Using SIESTA with PBEsol, the degree of spin polarisation near the Fermi level, maximum atomic spin moment and formation energy were calculated for 10 crystals that contain copper, and the results are gathered in the table.

```
crystal             degree of spin polarisation (%)  max. spin moment of an atom (μB)  formation energy (eV/atom)
Mn2Cu2GeSb (Pmm2)                              3.64                             3.228                        0.13
Co2CuAg (R3m)                                 46.24                             1.663                        0.24
CoCuAg2 (Ama2)                                57.07                             1.587                        0.33
CoCu2 (I4/mmm)                                62.36                             1.584                        0.13
CoCu2GeTe4 (I-42m)                            35.51                             1.572                        0.14
ZnCo3NiCu3 (P-6m2)                            53.05                             1.488                        0.08
CoCu2Ru (P3m1)                                18.76                             1.154                        0.18
LaCoCuGe2 (I-4m2)                             38.40                             0.825                       -0.50
Ni3Cu (Pmmm)                                  72.22                             0.546                        0.04
NiCu (C2/m)                                   26.69                             0.126                        0.04
```

There is a general trend for the formation energy to be higher where the maximum atomic spin moment is larger. Not every crystal follows this pattern. Compare Mn2Cu2GeSb and CoCu2Ru, whose maximum atomic spin moment values are 3.228 μB and 1.154 μB, respectively. Although the maximum atomic spin moment of Mn2Cu2GeSb is larger, its formation energy (0.13 eV/atom) is lower than that of CoCu2Ru (0.18 eV/atom). The formation energy spans from -0.50 eV/atom for LaCoCuGe2 up to 0.33 eV/atom for CoCuAg2.